The data set covers 16 crystals that contain cerium. For each of them it gives the volume per atom, formation energy, bulk modulus and density, calculated with PBEsol using the unnamed code.

| crystal | volume per atom (Å³) | formation energy (eV/atom) | bulk modulus (GPa) | density (g/cm³) |
|---|---|---|---|---|
| RbCeSeO (Pmm2) | 30.48 | −1.8211 | 28.59 | 4.37 |
| Ce2ZrSe6 (P-3m1) | 24.83 | −1.4106 | 71.61 | 6.28 |
| LaCe7 (Fm-3m) | 24.73 | 0.0433 | 45.87 | 9.40 |
| Ce2ZrS6 (P-3m1) | 21.48 | −1.6784 | 90.24 | 4.84 |
| CeNiAs (P6_3/mmc) | 18.52 | −1.0069 | 115.61 | 8.18 |
| LaCe2O3 (P-3m1) | 15.39 | −2.9397 | 155.17 | 8.40 |
| Ce2GdO3 (P-3m1) | 14.60 | −2.9514 | 160.82 | 9.20 |
| Ce2YO3 (P-3m1) | 14.39 | −2.9614 | 163.07 | 8.02 |
| Ce3SnO8 (C2/m) | 12.66 | −2.9462 | 188.74 | 7.29 |
| Ce3ZrO8 (C2/m) | 12.52 | −3.4700 | 205.00 | 7.07 |
| Ce3ZrO8 (Pm-3m) | 12.52 | −3.4650 | 206.05 | 7.07 |
| Ce3ZrO8 (P4/mmm) | 12.52 | −3.4655 | 206.33 | 7.07 |
| Ce3HfO8 (C2/m) | 12.49 | −3.4697 | 206.72 | 8.05 |
| Ce3TiO8 (C2/m) | 12.12 | −3.2589 | 200.00 | 6.81 |
| CeZr3O8 (Pm-3m) | 11.37 | −3.4497 | 237.27 | 6.59 |
| CeYCo6B4 (P6/mmm) | 10.60 | −0.5463 | 228.38 | 8.17 |

On the whole, volume per atom and bulk modulus move in opposite directions: where the volume per atom is larger, the bulk modulus tends to be lower. For Ce3ZrO8 (P4/mmm) and Ce3TiO8 the tendency is reversed: volume per atom 12.52 Å³ against 12.12 Å³, bulk modulus 206.33 GPa against 200.00 GPa, so Ce3ZrO8 (P4/mmm) has the larger volume per atom but the higher bulk modulus. The volume per atom shows no steady trend down the group: Ce3TiO8 12.12 Å³, Ce3ZrO8 (C2/m) 12.52 Å³, Ce3HfO8 12.49 Å³.